The table lists the volume per atom and density of 14 crystals that contain titanium. The values were calculated with HSEsol+SOC in the unnamed plane-wave code. Unlike the other values, the mean atomic mass follows directly from the formula.

| crystal | volume per atom (Å³) | density (g/cm³) | mean atomic mass (u) |
|---|---|---|---|
| TiTaNb2C4 (P3m1) | 12.30 | 7.8 | 58 |
| HfTiCN (P4mm) | 10.74 | 9.8 | 63 |
| TiNb2SiC4 (P3m1) | 12.55 | 5.1 | 39 |
| TiNb2GeC4 (P3m1) | 12.96 | 5.7 | 44 |
| Ti2V (Cmcm) | 15.29 | 5.3 | 49 |
| TiB (Cmcm) | 10.27 | 4.7 | 29 |
| TiNb2WC4 (P3m1) | 12.30 | 7.9 | 58 |
| TiNbCN (P4mm) | 10.09 | 6.9 | 42 |
| Ti2Ta (Cmcm) | 17.11 | 8.9 | 92 |
| TiVCN (P4mm) | 8.93 | 5.8 | 31 |
| TiPtSiGe (Pmn2_1) | 15.50 | 9.2 | 86 |
| Ti2W (Cmcm) | 16.05 | 9.6 | 93 |
| TiMoCN (P4mm) | 9.62 | 7.3 | 42 |
| Ti2Nb (Cmcm) | 17.03 | 6.1 | 63 |

Crystals with a larger volume per atom mostly have a higher mean atomic mass as well. The tendency does not hold for TiNb2GeC4 and HfTiCN. The volume per atom of TiNb2GeC4 is larger: 12.96 Å³ against 10.74 Å³. But its mean atomic mass is lower: 44 u against 63 u. TiB is another exception. Its volume per atom of 10.27 Å³ is larger than that of TiMoCN (9.62 Å³), yet its mean atomic mass of 29 u is lower than the 42 u of TiMoCN. The table holds 4 crystals that contain nitrogen. The mean volume per atom is 9.84 Å³ for these and 14.14 Å³ for the rest. The volume per atom increases steadily along the series Ti2V 15.29 Å³, Ti2Nb 17.03 Å³, Ti2Ta 17.11 Å³. Among these crystals, the volume per atom is largest for Ti2Ta and smallest for TiVCN. The values are 17.11 Å³ and 8.93 Å³.